### Crystals that contain iron and their calculated volume per atom and formation energy

For 18 crystals that contain iron, the volume per atom and formation energy given below were obtained from PBE+U calculations performed with VASP. Unlike the other columns, the mean atomic mass is determined by the formula alone and is not a result of the calculations.

| crystal | volume per atom (Å³) | mean atomic mass (u) | formation energy (eV/atom) |
|---|---|---|---|
| CdFeAgF6 (P321) | 15.14 | 43 | −2.282 |
| CsFe2O3 (C2/m) | 18.90 | 49 | −1.513 |
| Ca3InFeO6 (R-3c) | 12.80 | 35 | −2.620 |
| V7FeO12F4 (Amm2) | 11.08 | 28 | −2.558 |
| FeNiBi2O6 (R3) | 12.79 | 63 | −1.500 |
| Rb3FeAs2O8 (C2/m) | 16.41 | 42 | −1.910 |
| MnZn3Fe8O16 (P-4m2) | 11.21 | 34 | −1.772 |
| EuAl2Fe3 (P6/mmm) | 16.37 | 62 | −0.071 |
| KFeGeO4 (P31c) | 17.22 | 33 | −2.006 |
| MnIn3Fe2O9 (Cmcm) | 12.23 | 44 | −1.897 |
| LiFeNi2O4 (P-42_1m) | 11.25 | 31 | −1.323 |
| Fe2Hg2OF6 (Fd-3m) | 14.01 | 58 | −2.025 |
| LiFe11O17 (Cm) | 13.04 | 31 | −1.697 |
| BaFe2F8 (I422) | 16.27 | 36 | −2.918 |
| RbFePbF5 (Imma) | 19.86 | 55 | −2.632 |
| CdFeAg2F7 (Imma) | 15.46 | 47 | −2.077 |
| FeSn3O2F10 (C2/m) | 13.53 | 40 | −2.533 |
| AlIn2Fe3O9 (Cmcm) | 11.53 | 38 | −2.027 |

A comparison of the mean atomic mass with the formation energy reveals no clear trend for the crystals listed.